Listed below are distance to the site's neighbours, substitution energy and maximum atomic spin moment of 8 phosphorus-doped crystals. Every value was calculated with r2SCAN using VASP 6.6.1.

| crystal | crystal structure | defect | mean distance to neighbours (Å) | substitution energy (eV) | max. spin moment of an atom (μB) |
|---|---|---|---|---|---|
| TiSiC2 | P3m1 | P-doped, cell of 48 atoms | 2.301 | 1.4 | 0.17 |
| LiC | Immm | P-doped, cell of 32 atoms | 1.623 | 1.7 | 0.23 |
| SrS2 | I4/mcm | P-doped, cell of 24 atoms | 2.101 | 1.8 | 0.26 |
| Sn2SeO3 | R-3m | P-doped, cell of 24 atoms | 2.546 | 2.3 | 0.33 |
| Mg2ZnCdS4 | R3m | P-doped, cell of 32 atoms | 2.465 | 2.7 | 0.31 |
| CsLi3S2 | P-3m1 | P-doped, cell of 36 atoms | 2.384 | 3.6 | 0.35 |
| Li2O | antifluorite | P-doped, cell of 48 atoms | 2.271 | 7.8 | 0.33 |
| Al2SiO5 | Pnma | P-doped, cell of 32 atoms | 2.090 | 8.8 | 0.38 |

As a rule, a higher substitution energy goes with a larger maximum atomic spin moment in this table. Against the trend, the maximum atomic spin moment of P-doped Mg2ZnCdS4 (0.31 μB) is smaller than that of P-doped Sn2SeO3 (0.33 μB), even though the substitution energy of P-doped Mg2ZnCdS4 is higher, 2.7 eV against 2.3 eV. Taking the 3 crystals that contain oxygen as one group, their mean substitution energy is 6.3 eV, against 2.2 eV for the rest. At the top of the range, P-doped Al2SiO5 reaches a substitution energy of 8.8 eV. At the bottom stands P-doped TiSiC2 with 1.4 eV.

For these energies, the defects are neutral and the pure elements serve as the source and sink of atoms.